Crystals of space group Fm-3m: density, Young's modulus and transverse speed of sound

The table lists the density, Young's modulus and transverse speed of sound of 10 crystals of space group Fm-3m, calculated with PET-MAD-S 1.6 in UPET.

\begin{tabular}{lrrr}
\hline
crystal & density (g/cm³) & Young's modulus (GPa) & transverse speed of sound (km/s) \\
\hline
Cs2CdPbI6 & 4.822 & 19.97 & 1.255 \\
TaMo3 & 12.026 & 227.38 & 2.708 \\
K2CaMgF6 & 2.906 & 81.84 & 3.309 \\
Cs2SnI6 & 4.706 & 11.69 & 0.975 \\
TaNb3 & 10.471 & 48.51 & 1.274 \\
Cs2SBrF6 & 3.736 & 19.65 & 1.421 \\
K2PtCl6 & 3.423 & 21.67 & 1.575 \\
Rb2PtCl6 & 3.840 & 19.57 & 1.423 \\
Cs2CdHgCl6 & 4.433 & 32.39 & 1.641 \\
Cs2PtCl6 & 4.051 & 17.34 & 1.310 \\
\hline
\end{tabular}

As a rule, a higher Young's modulus goes with a higher transverse speed of sound, though not in every case. The tendency fails for TaNb3 and Rb2PtCl6. Although TaNb3 has the higher Young's modulus (48.51 GPa against 19.57 GPa), its transverse speed of sound is lower (1.274 km/s against 1.423 km/s).

The trend fails for Cs2CdPbI6 and Cs2PtCl6 as well: although Cs2CdPbI6 has the higher Young's modulus of the two (19.97 GPa, compared with 17.34 GPa for Cs2PtCl6), its transverse speed of sound of 1.255 km/s is lower than the 1.310 km/s of Cs2PtCl6. The highest transverse speed of sound in the table belongs to K2CaMgF6 (3.309 km/s), the lowest to Cs2SnI6 (0.975 km/s).